# Maximum zone-centre phonon frequency without LO shift, formation energy, density and mean nearest-neighbour distance for crystals of space group P-3m1

12 crystals of space group P-3m1 are listed below with their maximum zone-centre phonon frequency without LO shift, formation energy, density and mean nearest-neighbour distance. All values were calculated with PBEsol in the unnamed code.

| crystal | max. phonon at Γ, no LO shift (cm⁻¹) | formation energy (eV/atom) | density (g/cm³) | mean nearest-neighbour distance (Å) |
|---|---|---|---|---|
| TaWC2 | 679.0 | -0.128 | 14.8 | 2.2161 |
| Hf3Mo3C2N4 | 638.8 | -0.546 | 11.2 | 2.2257 |
| Li2MnN2 | 674.6 | -0.517 | 3.9 | 1.9339 |
| K2TiF6 | 590.9 | -3.276 | 3.0 | 2.0804 |
| In3Ag2 | 139.3 | 0.004 | 8.4 | 2.8571 |
| Co2RuSi6 | 387.0 | -0.494 | 5.4 | 2.2875 |
| HfW2C3 | 668.5 | -0.262 | 14.9 | 2.1930 |
| In2AgAu2 | 164.4 | -0.174 | 11.8 | 2.7692 |
| SnPb2S3 | 234.3 | -0.529 | 7.0 | 2.9127 |
| InBi2N3 | 425.8 | 0.552 | 10.5 | 2.4459 |
| Co2PtSi6 | 391.0 | -0.557 | 6.6 | 2.2915 |
| AgAu2Sn3 | 178.1 | -0.159 | 10.6 | 2.8005 |

For TaWC2 the maximum zone-centre phonon frequency without LO shift is 679.0 cm⁻¹, the highest maximum zone-centre phonon frequency without LO shift listed. For In3Ag2 it is 139.3 cm⁻¹, the lowest maximum zone-centre phonon frequency without LO shift listed. Where the maximum zone-centre phonon frequency without LO shift is higher, the mean nearest-neighbour distance is usually smaller. Compare TaWC2 and K2TiF6: maximum zone-centre phonon frequency without LO shift 679.0 cm⁻¹ against 590.9 cm⁻¹, mean nearest-neighbour distance 2.2161 Å against 2.0804 Å. Despite the higher maximum zone-centre phonon frequency without LO shift, TaWC2 has the larger mean nearest-neighbour distance. Averaged over the 3 crystals that contain silver, the maximum zone-centre phonon frequency without LO shift is 160.6 cm⁻¹. Averaged over the others, it is 521.1 cm⁻¹.